Computed lattice parameter c, mean nearest-neighbour distance and formation energy for crystals of space group P4/mcc

The lattice parameter c, mean nearest-neighbour distance and formation energy of 6 crystals of space group P4/mcc fill the table below. None of these numbers is measured. SIESTA computes them all with LDA. Some of these crystals exist only on paper, and calculations of this kind do not reveal which of them can be made.

```
crystal    c (Å)  mean nearest-neighbour distance (Å)  formation energy (eV/atom)
Sr2ZrHfO6   8.23                                 2.15                      −3.924
Sr2HfRuO6   7.92                                 2.10                      −3.162
Sr2ZrRuO6   7.98                                 2.10                      −3.115
Sr2NbRuO6   7.91                                 2.09                      −2.939
NbTe4       6.71                                 2.87                      −0.336
TaTe4       6.69                                 2.86                      −0.240
```

The table shows an opposing tendency: a higher formation energy usually goes with a smaller lattice parameter c. Compare Sr2ZrRuO6 with Sr2HfRuO6. The formation energy is higher for Sr2ZrRuO6, −3.115 eV/atom against −3.162 eV/atom, and still the lattice parameter c of Sr2ZrRuO6 is larger: 7.98 Å against 7.92 Å. On average, the lattice parameter c comes to 7.94 Å for the 3 crystals that contain ruthenium and to 7.21 Å for the rest. No crystal here has a lattice parameter c above that of Sr2ZrHfO6, 8.23 Å, and none falls below that of TaTe4, 6.69 Å.